Listed below are 10 crystals that contain manganese together with their band gap on the k-point mesh and net spin moment per atom, as obtained from calculations with r2SCAN in VASP. The underlying structures are those obtained from an earlier relaxation with PBE+U. Gaps under 0.1 eV are given as zero. No calculation is involved in the mean atomic mass, which is fixed by the chemical formula.

| crystal | gap on the k-point mesh (eV) | mean atomic mass (u) | net moment per atom (μB) |
|---|---|---|---|
| MnNi5O8 (F-43m) | 0.00 | 34.0 | 0.928 |
| MnCoCuO4 (Cmcm) | 0.00 | 34.5 | 0.143 |
| MnSe2O5 (C2/c) | 2.25 | 36.6 | 0.000 |
| MnFe6Ge2O9 (I4/mmm) | 0.00 | 37.7 | 0.207 |
| Rb2Mn3Ge5O14 (P1) | 0.50 | 38.5 | 0.208 |
| YNbMn2O6 (P2_1/c) | 2.39 | 38.8 | 0.000 |
| Sr3ScMnO6 (C2/c) | 1.02 | 41.7 | 0.364 |
| Sr2MnCu2O5 (Cmmm) | 0.66 | 43.7 | 0.000 |
| Mn4Tl2O9 (C2/m) | 0.00 | 51.5 | 0.800 |
| Ba2MnReO6 (Fm-3m) | 0.00 | 61.2 | 0.553 |

Ordering the crystals by band gap on the k-point mesh shows that the net spin moment per atom mostly runs the other way. Those with a larger band gap on the k-point mesh usually have a smaller net spin moment per atom. Against this tendency, Sr3ScMnO6 has a larger band gap on the k-point mesh than MnCoCuO4 (1.02 eV and 0.00 eV) but a larger net spin moment per atom (0.364 μB and 0.143 μB).